## Crystals that contain chromium: net spin moments per atom

Listed below are 16 crystals that contain chromium with their net spin moments per atom, as obtained from LDA (VWN) calculations in FLEUR. The geometries are those obtained from an earlier relaxation with rev-vdW-DF2. The mean atomic mass is not a calculated result but follows directly from the chemical formula.

| crystal | structure | mean atomic mass (u) | net moment per atom (μB) |
|---|---|---|---|
| TaCrTe4 | P-6m2 | 124 | 0.332 |
| TaCrTe4 | P2/m | 124 | 0.408 |
| CrSnTe3 | R-3 | 111 | 0.601 |
| VCrTe4 | P2/m | 102 | 0.581 |
| CrSiTe3 | R-3 | 93 | 0.600 |
| CrWSb2Cl2 | P-6m2 | 92 | 0.669 |
| Cr2TeSe | P4mm | 78 | 0.103 |
| CrBr3 | R-3 | 73 | 0.750 |
| CrSe2 | Pa-3 | 70 | 0.710 |
| CrSe2 | Fd-3m | 70 | 0.721 |
| CrSe2 | CdI2 type | 70 | 0.721 |
| CrPtS4 | P2/m | 63 | 0.390 |
| CrSBr | Pmmn | 55 | 1.000 |
| CrClO | Pmmn | 34 | 1.000 |
| CrClO | P2/c | 34 | 0.000 |
| CrAlCl2O2 | Pmm2 | 30 | 0.500 |

When the crystals are ordered by mean atomic mass, the values of the net spin moment per atom show no clear trend.